Covered here: 13 point defects in crystals that contain scandium, each with its substitution energy and change in volume per atom as calculated by SevenNet-l3i5 in SevenNet.

```
crystal    crystal structure                      defect  substitution energy (eV)  change in volume (%)
ScAlInN3                P3m1  Zn-doped, cell of 36 atoms                     0.634                −1.683
ScZnInO4                 R3m  Al-doped, cell of 28 atoms                    −2.768                −0.671
ScAgGe                 P-62m  Al-doped, cell of 54 atoms                     0.189                −0.125
Sc3AlN                 Pm-3m  Sb-doped, cell of 35 atoms                    −1.187                 0.008
YSc2N3                I4/mmm   O-doped, cell of 30 atoms                    −3.176                 0.111
ScInN2                  R-3m   O-doped, cell of 28 atoms                    −2.377                 0.146
ScGaN2                  R-3m   C-doped, cell of 28 atoms                     2.316                 0.457
Sc3InN4                 R-3m   C-doped, cell of 32 atoms                     2.407                 0.510
ScAlGa2N4              P-42m  Ge-doped, cell of 32 atoms                     2.675                 0.727
ScN                rock salt   C-doped, cell of 32 atoms                     3.206                 0.786
Y2Sc2InN5                R3m  Pb-doped, cell of 40 atoms                     1.915                 1.127
ScAl2            cubic Laves  Cd-doped, cell of 24 atoms                     0.519                 1.197
Sc3Al2N5                C2/m  Si-doped, cell of 30 atoms                     5.621                 6.684
```

Among all entries, Si-doped Sc3Al2N5 shows the largest change in volume per atom (6.684 %) and Zn-doped ScAlInN3 the smallest (−1.683 %). In general, a larger change in volume per atom goes with a higher substitution energy in this table. Consider O-doped YSc2N3 and Zn-doped ScAlInN3. Although the change in volume per atom of O-doped YSc2N3 is larger (0.111 % against −1.683 %), its substitution energy is lower: −3.176 eV against 0.634 eV. Cd-doped ScAl2 is another exception: its change in volume per atom is larger than that of C-doped Sc3InN4 (1.197 % vs. 0.510 %), yet its substitution energy is lower (0.519 eV vs. 2.407 eV). All defects are neutral. Their energies refer to atoms exchanged with the pure elements.